For 9 crystals that contain zirconium I calculated density and volume per atom with rigid-ion Morse. The runs were done in LAMMPS, and the results are in the table.

| crystal | structure | density (g/cm³) | volume per atom (Å³) |
|---|---|---|---|
| ZrSi3O8 | P-4m2 | 2.1 | 20.400 |
| SrCaZrSnO6 | P4mm | 5.2 | 13.742 |
| Ba3ZrTi2O9 | P-3m1 | 6.1 | 13.419 |
| Sr4ZrTi3O12 | Im-3m | 5.1 | 12.627 |
| Zr3SnO8 | C2/m | 5.7 | 12.592 |
| ZrSnO4 | Pmma | 6.1 | 12.416 |
| Zr3GeO8 | C2/m | 5.5 | 11.903 |
| ZrTi2SnO8 | I-4 | 5.4 | 11.077 |
| ZrTiO4 | I4_1/a | 5.1 | 10.957 |

The largest volume per atom in the table belongs to ZrSi3O8 (20.400 Å³), the smallest to ZrTiO4 (10.957 Å³). Density and volume per atom show no clear relation in this table. For reference: density = mean atomic mass / volume per atom. In u and Å³, the factor 1.6605 converts the result to g/cm³.